For 6 sheets that contain selenium I give here the electron affinity, ionisation energy and band gap. The values come from my own calculations with PBE+D3(BJ), run in GPAW 26.7.0.

| crystal | form | electron affinity (eV) | ionisation energy (eV) | band gap (eV) |
|---|---|---|---|---|
| SnSe2 | 4 layers | 5.273 | 5.854 | 0.6 |
| ZrHf2SeS5 | 2 layers | 5.234 | 6.061 | 0.8 |
| Hf4Se5S3 | 2 layers | 5.078 | 5.620 | 0.5 |
| HfPtSe4 | 2 layers | 4.766 | 5.168 | 0.4 |
| LiHf2CuSe5 | 2 layers | 4.241 | 4.576 | 0.3 |
| Sc2CdSe4 | parallel, Se over a deeper Se | 4.141 | 5.424 | 1.3 |

Where one crystal has a higher ionisation energy than another, its band gap is usually larger too. Compare SnSe2 and Sc2CdSe4. Although the ionisation energy of SnSe2 (5.854 eV) is higher than that of Sc2CdSe4 (5.424 eV), the band gap of SnSe2 (0.6 eV) is smaller than that of Sc2CdSe4 (1.3 eV). No crystal here exceeds the band gap of Sc2CdSe4, which is 1.3 eV, and none falls below that of LiHf2CuSe5, which is 0.3 eV.